Computed minimum direct gaps of selected crystals of space group P4mm

The following minimum direct gaps of 16 crystals of space group P4mm come from calculations I ran in VASP with LAK. Before these calculations, I relaxed all structures with PBE. The mean atomic mass column comes from the formula alone, not from the calculations.

| crystal | mean atomic mass (u) | minimum direct gap (eV) |
|---|---|---|
| In2Tl2IBr2Cl | 120.1 | 2.1 |
| Zn2PbAsP | 88.8 | 1.1 |
| HfTi2Pb3O9 | 69.3 | 3.3 |
| KLaTaBiO6 | 66.4 | 2.0 |
| Ti2SnPb3O9 | 65.3 | 3.0 |
| ZrTi2Pb3O9 | 63.5 | 3.3 |
| KYTaBiO6 | 61.4 | 2.4 |
| PbTiO3 | 60.6 | 3.5 |
| ScBiO3 | 60.4 | 2.7 |
| KScTaBiO6 | 57.0 | 2.5 |
| KTaSO2 | 56.8 | 3.0 |
| Ba3HfTi2O9 | 55.3 | 2.5 |
| BaTiO3 | 46.6 | 2.9 |
| BaSrTi2O6 | 41.7 | 3.0 |
| KNbSO2 | 39.2 | 2.2 |
| KVSO2 | 30.8 | 1.2 |

Of all entries, PbTiO3 shows the largest minimum direct gap (3.5 eV) and Zn2PbAsP the smallest (1.1 eV). There is no evident tendency linking mean atomic mass and minimum direct gap among these entries.